# Computed lattice parameter a and density in crystals of space group I-42m

In this table you will find 11 crystals of space group I-42m. I computed their lattice parameter a and density with PET-MAD-S 1.6+D3(BJ), running UPET 0.3.1.

```
crystal     a (Å)  density (g/cm³)
AlAgHg2Te4   6.45            6.690
CdAg2GeTe4   6.30            5.965
CdAg2SnTe4   6.40            5.952
CdAg2SiTe4   6.25            5.801
Zr3TiO8      5.03            5.672
Cu2AgPSe4    5.76            5.659
AlGaIn2Sb4   6.30            5.362
Zn2GeSe4     5.65            5.134
Ag3PS4       5.64            4.700
Al2GaBN4     4.22            4.279
CaLi2SiO4    5.01            3.031
```

At one end of the range in lattice parameter a stands AlAgHg2Te4 with 6.45 Å, at the other Al2GaBN4 with 4.22 Å. On the whole, crystals with a larger lattice parameter a also have a higher density, though the rule is not strict. Compare AlGaIn2Sb4 and Zr3TiO8. The lattice parameter a is 6.30 Å for AlGaIn2Sb4 and 5.03 Å for Zr3TiO8, the density 5.362 g/cm³ and 5.672 g/cm³. Here the crystal with the larger lattice parameter a has the lower density, contrary to the trend. Consider CdAg2SiTe4 6.25 Å, CdAg2GeTe4 6.30 Å, CdAg2SnTe4 6.40 Å. Each step replaces an element by the next one down the same group, and each step raises the lattice parameter a.